**Band gap and effective electron mass for a set of crystals of space group C2**

Calculations with r2SCAN in the unnamed code gave the band gap and effective electron mass of 9 crystals of space group C2, which are listed in the table. Relaxed structures were taken from prior PBEsol calculations. The mean atomic mass was worked out from the formula and was not part of the computed results.

| crystal | mean atomic mass (u) | band gap (eV) | electron mass (mₑ) |
|---|---|---|---|
| V2ZnO6 | 29.25 | 2.859 | 3.721 |
| NaCuH2O2 | 20.09 | 2.324 | 1.050 |
| KCuH2O2 | 22.78 | 2.712 | 0.875 |
| RbCuH2O2 | 30.50 | 2.691 | 0.783 |
| CsCuH2O2 | 38.41 | 2.786 | 0.687 |
| Ge3CO8 | 29.82 | 4.123 | 0.491 |
| Sn3CO8 | 41.34 | 1.695 | 0.337 |
| Si3Ge5Sn2 | 68.48 | 0.711 | 0.258 |
| Zn5Te2S3 | 67.83 | 2.130 | 0.158 |

A larger effective electron mass tended to go with a lower mean atomic mass in this table. An example that did not follow was V2ZnO6 against NaCuH2O2. The effective electron mass was 3.721 mₑ for V2ZnO6 and 1.050 mₑ for NaCuH2O2, yet the mean atomic mass of V2ZnO6 (29.25 u) was higher than that of NaCuH2O2 (20.09 u). The effective electron mass was largest for V2ZnO6 and smallest for Zn5Te2S3, with values of 3.721 mₑ and 0.158 mₑ.

These calculations did not show whether all of these crystals can be made, and some of them exist only on paper.